# Crystals of space group P3m1 and their elastic constant C44 and band gap

Table entries give the elastic constant C44 and band gap for 12 crystals of space group P3m1. These values come from LDA calculations carried out in the unnamed code. The mean atomic mass is not a calculated result. It follows directly from the chemical formula.

| crystal | C44 (GPa) | mean atomic mass (u) | band gap (eV) |
|---|---|---|---|
| Hg6TeSe3S2 | 12.27 | 136.0 | 0.00 |
| Cd6TeSe3S2 | 13.46 | 91.9 | 0.00 |
| Zn5CdO6 | 27.37 | 44.6 | 0.20 |
| Zn5CdS5O | 24.89 | 51.3 | 0.57 |
| Zn5CdSe6 | 22.07 | 76.1 | 0.84 |
| TiSiC2 | 40.26 | 25.0 | 1.01 |
| Mg3Zn2CdSe6 | 14.57 | 65.8 | 1.21 |
| ZrPI | 15.06 | 83.0 | 1.28 |
| Mg4ZnCdSe6 | 13.98 | 62.4 | 1.43 |
| ZrPCl | 9.64 | 52.5 | 1.56 |
| Mg5CdSe6 | 13.87 | 59.0 | 1.72 |
| ScGa2N3 | 52.65 | 37.7 | 2.38 |

The table shows a tendency for the mean atomic mass to decrease as the elastic constant C44 increases. ZrPI and ZrPCl run against this tendency. ZrPI has the higher elastic constant C44 (15.06 GPa against 9.64 GPa), yet its mean atomic mass is higher (83.0 u against 52.5 u). The elastic constant C44 ranges from 9.64 GPa for ZrPCl to 52.65 GPa for ScGa2N3. The mean elastic constant C44 is 15.04 GPa for the 6 crystals that contain selenium. It is 28.31 GPa for all other crystals in the table. Measured band gaps are usually larger than those calculated with LDA.